We calculated the longitudinal speeds of sound of 6 crystals of space group P6_3/mmc that contain platinum with SevenNet-l3i5, using SevenNet, and collected the results in this table. Unlike the other columns, the mean atomic mass is simply worked out from each formula.

| crystal | mean atomic mass (u) | longitudinal speed of sound (km/s) |
|---|---|---|
| MnPtGe | 107.5 | 3.3 |
| AlPt2 | 139.0 | 3.9 |
| CoPtSi | 94.0 | 5.3 |
| NiPtSi | 94.0 | 5.0 |
| Ta2Al3Pt | 106.3 | 4.8 |
| YGaPt2 | 137.2 | 3.7 |

The mean atomic mass and the longitudinal speed of sound mostly move in opposite directions, so a higher mean atomic mass usually means a lower longitudinal speed of sound. AlPt2 and MnPtGe go against the trend. With 139.0 u against 107.5 u, AlPt2 has the higher mean atomic mass, yet its longitudinal speed of sound of 3.9 km/s is higher than the 3.3 km/s of MnPtGe.